The following table summarises the transverse speed of sound and Young's modulus obtained so far for 11 crystals that contain phosphorus. Every value comes from a calculation with MACE-MPA-0, run in MACE.

```
crystal      structure  transverse speed of sound (km/s)  Young's modulus (GPa)
Al3P2N              Pm                               4.3                  123.1
B12SbP             R3m                               5.6                  270.7
Ga3In3As4P2       C222                               2.4                   71.2
Ga4B2SbAsP4       C222                               2.6                   79.5
Al3In3As4P2       C222                               2.6                   76.1
Ga6SbAs2P3          Pm                               2.8                   91.9
AlIn2P2N            Pm                               2.6                   82.7
Al3Ga3As2P4         Cm                               3.3                  103.7
Sc2AsPO8         I-4m2                               4.1                  167.8
B3PN2             Imm2                               5.9                  275.1
Y2Mg3P4          P-43m                               2.4                   41.9
```

Among these crystals, B3PN2 has the highest Young's modulus, at 275.1 GPa, while Y2Mg3P4 has the lowest, at 41.9 GPa. As the Young's modulus becomes higher, the transverse speed of sound generally becomes higher as well, though a few crystals may depart from this pattern. Against this trend, Sc2AsPO8 combines a higher Young's modulus than Al3P2N (167.8 GPa versus 123.1 GPa) with a transverse speed of sound that is lower (4.1 km/s versus 4.3 km/s).